### Point defects in crystals that contain oxygen: maximum gap near the Fermi level and maximum atomic spin moment

This table gives the maximum gap near the Fermi level and maximum atomic spin moment of 14 point defects in crystals that contain oxygen. The figures were calculated, using MS0 within VASP. The crystal structures had been relaxed beforehand with a different method, r2SCAN.

```
crystal   crystal structure                             defect  max. gap near the Fermi level (eV)  max. spin moment of an atom (μB)
Cd6SnO8               Fm-3m   O interstitial, cell of 31 atoms                                 0.2                             0.000
BiSeO                I4/mmm         As-doped, cell of 30 atoms                                 0.3                             0.194
Cd2SnO4                Pbam         Ag-doped, cell of 28 atoms                                 0.6                             0.432
SrTiO3               I4/mcm         As-doped, cell of 40 atoms                                 0.8                             0.366
Ta2O5                  Cmmm                             25% Pd                                 0.8                             0.291
LiNbO3                  R3c                            12.5% K                                 1.7                             0.728
Mg6NiO8               Fm-3m  Mg interstitial, cell of 31 atoms                                 1.9                             0.923
KNbO3                  Amm2         Ge-doped, cell of 40 atoms                                 2.3                             0.136
LaAlO3                 R-3c         Ti-doped, cell of 40 atoms                                 2.3                             0.931
MgSiO3                 C2/c         Sb-doped, cell of 60 atoms                                 2.7                             0.220
In2Si2O7               C2/m         Ti-doped, cell of 44 atoms                                 3.0                             0.898
NbInO4                 P2/c         Zn-doped, cell of 24 atoms                                 3.6                             0.138
Sr3V2O8                R-3m         Na-doped, cell of 26 atoms                                 3.7                             0.186
ZrSiO4               I4_1/a         In-doped, cell of 60 atoms                                 4.7                             0.080
```

For the maximum gap near the Fermi level, the extremes are In-doped ZrSiO4 (4.7 eV) and the O interstitial in Cd6SnO8 (0.2 eV), the former being the largest and the latter the smallest. We find no clear pattern linking the maximum atomic spin moment to the maximum gap near the Fermi level in this set. Of the crystals in the table, 3 contain silicon. Their maximum gap near the Fermi level averages 3.5 eV, against 1.7 eV for the others.